Volumes per atom for a set of crystals that contain tungsten

We used VASP 6.6.1 with PBE to calculate the volumes per atom of 9 crystals that contain tungsten. The table shows the values. The mean atomic mass is not a calculated result. It follows from the formula.

| crystal | structure | volume per atom (Å³) | mean atomic mass (u) |
|---|---|---|---|
| WCl5 | F-43m | 19.90 | 60.2 |
| Mg3W | Cu3Au type | 18.49 | 64.2 |
| PdW2Si5 | P4/mmm | 14.08 | 76.8 |
| GaW | rock salt | 16.93 | 126.8 |
| Ti2W3 | P6_3/mmc | 16.64 | 129.5 |
| WSn | rock salt | 21.25 | 151.3 |
| W7Si | Im-3m | 15.80 | 164.4 |
| TbW | rock salt | 24.59 | 171.4 |
| W6Sn | R-3 | 16.77 | 174.5 |

In this set, the volume per atom does not follow the mean atomic mass in any clear way. TbW has the largest volume per atom, at 24.59 Å³, and PdW2Si5 the smallest, at 14.08 Å³.

With PBE, calculated volumes are usually slightly too large, which makes the densities slightly too low.